Crystals of space group Imm2 that contain oxygen: bulk modulus, minimum optical phonon frequency and Young's modulus

We calculated the bulk modulus, minimum optical phonon frequency and Young's modulus of 8 crystals of space group Imm2 that contain oxygen with MACE-MPA-0, using MACE 0.3.16. The table collects the results.

| crystal | bulk modulus (GPa) | min. optical phonon at Γ (cm⁻¹) | Young's modulus (GPa) |
|---|---|---|---|
| NbVO4 | 117 | 48 | 56 |
| Na2La2Sb2O | 48 | 60 | 64 |
| Zn3TeO2 | 80 | 74 | 66 |
| BeCo2O3 | 127 | 102 | 106 |
| LiLaRu2O6 | 152 | 76 | 120 |
| Mg3CdSn2O8 | 128 | 110 | 145 |
| HfTi2NbO8 | 167 | 61 | 193 |
| ZnSiO3 | 194 | 101 | 244 |

The Young's modulus ranges from 56 GPa for NbVO4 up to 244 GPa for ZnSiO3. Crystals with a higher Young's modulus mostly have a higher bulk modulus too. Na2La2Sb2O and NbVO4 go against this. Na2La2Sb2O has the higher Young's modulus, 64 GPa to 56 GPa, while its bulk modulus of 48 GPa is lower than the 117 GPa of NbVO4.